The surface energy and mean nearest-neighbour distance given here for 14 films with (010) faces were obtained by calculation, with SevenNet-l3i5 as the method and SevenNet 0.13.0 as the code.

| crystal | crystal structure | film | surface energy (J/m²) | mean nearest-neighbour distance (Å) |
|---|---|---|---|---|
| VNi2(010) | Immm | 8.8 Å | 2.431 | 2.48 |
| Au2O3(010) | Fdd2 | 9.7 Å | 0.861 | 1.99 |
| Co3B(010) | Pnma | 9.8 Å | 2.885 | 2.02 |
| Pb7Se2S5(010) | C2/m | 8.5 Å | 0.310 | 2.76 |
| TaNb2C3(010) | Immm | 6.7 Å | 1.733 | 2.19 |
| AlIn3P4(010) | Cm | 6.2 Å | 0.661 | 2.47 |
| W2MoSi4Ge2(010) | Imm2 | 14.7 Å | 2.141 | 2.57 |
| NiPtSi2(010) | Pmc2_1 | 17.6 Å | 1.830 | 2.32 |
| HfPdSi(010) | Pnma | 3.9 Å | 1.802 | 2.55 |
| Ta2O5(010) | Pmmn | 13.1 Å | 0.665 | 1.93 |
| Rh2Sn(010) | Pnma | 6.3 Å | 1.353 | 2.66 |
| Li2CuO2(010) | Immm | 5.6 Å | 0.573 | 1.93 |
| Pb5Se4S(010) | Immm | 9.3 Å | 0.214 | 3.00 |
| Hf2TiCN2(010) | Imm2 | 9.0 Å | 1.520 | 2.16 |

For Au2O3(010) and Co3B(010), the mean nearest-neighbour distance is almost equal, at 1.99 Å and 2.02 Å, whereas the surface energy is clearly different, at 0.861 J/m² and 2.885 J/m². Within this set of crystals, the surface energy does not depend on the mean nearest-neighbour distance in any evident manner.